For 17 films that contain silicon, the table gives the mean nearest-neighbour distance and work function as calculated in VASP 6.6.1 at the PBE level.

| crystal | crystal structure | film | mean nearest-neighbour distance (Å) | work function (eV) |
|---|---|---|---|---|
| Hf2CoPtSi2(110) | – | 8 Å, Pt at the surface | 2.42 | 4.26 |
| CoAuSi2(100) | Pmn2_1 | 10.5 Å | 2.30 | 4.73 |
| Co3Ni2Si10(100) | C2/m | 11.0 Å | 2.30 | 4.89 |
| NbW2Si6(100) | C2/m | 12.0 Å | 2.58 | 4.32 |
| CaNi2Si2(100) | I4/mmm | 4.0 Å | 2.38 | 3.89 |
| TiNiSi(100) | P4/nmm | 3.6 Å | 2.38 | 4.16 |
| HfTiSi2(010) | P2_1/m | 9.3 Å | 2.51 | 3.72 |
| CaSi(001) | Cmcm | 11.7 Å | 2.75 | 3.33 |
| PdRuSi4(11-20) | R-3m | 8.1 Å | 2.43 | 4.61 |
| La2CuSi(110) | P4/mmm | 10.3 Å | 3.01 | 3.05 |
| CoNiSi(100) | Pmn2_1 | 5.5 Å | 2.30 | 4.87 |
| NiRuSi4(101) | P4/mmm | 12.8 Å | 2.33 | 4.96 |
| TiSi(100) | Pnma | 16.3 Å | 2.47 | 2.94 |
| AlCo2Si2(0001) | P-3m1 | 4.6 Å | 2.34 | 5.10 |
| CoNiSi4(100) | C2/m | 18.6 Å | 2.30 | 4.91 |
| CoNi4Si10(001) | C2/m | 8.1 Å | 2.32 | 5.00 |
| Ti2PtIrSi4(010) | – | 13 Å, Ir at the surface | 2.48 | 4.72 |

Crystals with a larger mean nearest-neighbour distance mostly have a smaller work function. AlCo2Si2(0001) and CoAuSi2(100) run counter to this tendency. The mean nearest-neighbour distance of AlCo2Si2(0001) (2.34 Å) exceeds that of CoAuSi2(100) (2.30 Å), whereas the work function of AlCo2Si2(0001) (5.10 eV) is larger than that of CoAuSi2(100) (4.73 eV). Ti2PtIrSi4(010) is another exception: it has the larger mean nearest-neighbour distance (2.48 Å against 2.38 Å for CaNi2Si2(100)), yet its work function is larger (4.72 eV against 3.89 eV).